# Calculated density of states near the Fermi level and maximum atomic spin moment of crystals of three elements

The table lists the density of states near the Fermi level and maximum atomic spin moment of 10 crystals of three elements. All values were calculated with PBEsol in SIESTA 5.4.2. Before these calculations, all structures had been relaxed with r2SCAN.

```
crystal    structure  DOS within 0.2 eV of the Fermi level (states/eV per atom)  max. spin moment of an atom (μB)
Sr3Mn2O5        Immm                                                        0.2                              3.16
Fe3Pd3Pt2      P-4m2                                                        0.9                              3.15
Fe3Ni3Pt2      P-4m2                                                        0.9                              2.93
Sr2FeO3         Immm                                                        0.5                              2.89
VBO3            R-3c                                                        0.5                              1.90
TiBO3           R-3c                                                        0.6                              0.93
Ni4PdPt2         R3m                                                        1.7                              0.85
SrNi3O4       P4/mmm                                                        0.6                              0.76
Y3TiO6         P-62m                                                        0.5                              0.57
ScNiO3          R-3c                                                        0.4                              0.49
```

Knowing the maximum atomic spin moment of a crystal in this table says little about its density of states near the Fermi level. The maximum atomic spin moment is almost identical for Sr3Mn2O5 (3.16 μB) and Fe3Pd3Pt2 (3.15 μB). The density of states near the Fermi level, by contrast, is 0.2 states/eV per atom for Sr3Mn2O5 and 0.9 states/eV per atom for Fe3Pd3Pt2.